### Calculated elastic constant C11 and maximum zone-centre phonon frequency without LO shift for crystals that contain lead

In the following table, 15 crystals that contain lead are compared by their elastic constant C11 and maximum zone-centre phonon frequency without LO shift. These values come from calculations with SevenNet-l3i5 in SevenNet 0.13.0. The calculations describe the crystals as they would be, but they do not show whether all of them can be made. Some exist only on paper.

<table>
<tr><th>crystal</th><th>structure</th><th>C11 (GPa)</th><th>max. phonon at Γ, no LO shift (cm⁻¹)</th></tr>
<tr><td>KPbCl3</td><td>cubic perovskite</td><td>48.74</td><td>127</td></tr>
<tr><td>ZrPb3</td><td>I4/mmm</td><td>76.28</td><td>88</td></tr>
<tr><td>BaSn2PbSe6</td><td>P4/mmm</td><td>6.55</td><td>236</td></tr>
<tr><td>TaAlPb2O6</td><td>P4/mmm</td><td>313.11</td><td>703</td></tr>
<tr><td>CdPbSeS</td><td>P4/mmm</td><td>87.69</td><td>158</td></tr>
<tr><td>TiPbSeO2</td><td>P4mm</td><td>147.81</td><td>419</td></tr>
<tr><td>SrAl2PbO6</td><td>P4/mmm</td><td>217.35</td><td>648</td></tr>
<tr><td>NbGaPb2O6</td><td>P4/mmm</td><td>277.02</td><td>698</td></tr>
<tr><td>Cd5PbSe3S3</td><td>P3m1</td><td>60.87</td><td>256</td></tr>
<tr><td>Na2SnPbO4</td><td>P-6m2</td><td>83.74</td><td>574</td></tr>
<tr><td>CdPbTe2</td><td>R3m</td><td>34.70</td><td>135</td></tr>
<tr><td>MnCoNiPb</td><td>F-43m</td><td>138.67</td><td>201</td></tr>
<tr><td>LiRePb2O6</td><td>Fm-3m</td><td>94.42</td><td>765</td></tr>
<tr><td>K2Pb2CS</td><td>P3m1</td><td>36.19</td><td>373</td></tr>
<tr><td>TiSiPb2O6</td><td>P4/mmm</td><td>360.47</td><td>715</td></tr>
</table>

Of the crystals in the table, LiRePb2O6 has the highest maximum zone-centre phonon frequency without LO shift, at 765 cm⁻¹, and ZrPb3 has the lowest maximum zone-centre phonon frequency without LO shift, at 88 cm⁻¹. The maximum zone-centre phonon frequency without LO shift and the elastic constant C11 seem to follow each other: in most cases, a crystal with a higher maximum zone-centre phonon frequency without LO shift also has a higher elastic constant C11. An exception is BaSn2PbSe6: its maximum zone-centre phonon frequency without LO shift is higher than that of ZrPb3 (236 cm⁻¹ against 88 cm⁻¹), yet its elastic constant C11 is lower (6.55 GPa against 76.28 GPa).